Below are 7 crystals of space group P3m1 with their density and volume per atom. The values come from calculations with PBE, run in VASP. The mean atomic mass needs no calculation. The formula alone fixes it.

| crystal | mean atomic mass (u) | density (g/cm³) | volume per atom (Å³) |
|---|---|---|---|
| B5P | 14.2 | 2.4 | 9.9 |
| ZnBe2Se3 | 53.4 | 4.6 | 19.4 |
| MgZn2TeSe2 | 73.4 | 5.0 | 24.3 |
| Ge2Sb2O | 81.0 | 6.1 | 22.0 |
| Mg3ZnTe4 | 81.1 | 4.0 | 33.2 |
| Ge2Sn | 88.0 | 5.2 | 28.0 |
| PdPtSe2 | 114.9 | 8.5 | 22.4 |

The density ranges from 2.4 g/cm³ for B5P to 8.5 g/cm³ for PdPtSe2. Where the density is higher, the mean atomic mass is mostly higher as well. An exception is MgZn2TeSe2. It has a higher density than Mg3ZnTe4 (5.0 g/cm³ and 4.0 g/cm³), yet a lower mean atomic mass (73.4 u and 81.1 u). Mg3ZnTe4 is less dense than MgZn2TeSe2, although its atoms are heavier. The reason is the room they take. The volume per atom is 33.2 Å³ for Mg3ZnTe4, against 24.3 Å³ for MgZn2TeSe2. Density is mean atomic mass over volume per atom. Of these crystals, 3 contain selenium. Their mean density is 6.0 g/cm³, against 4.4 g/cm³ for the others.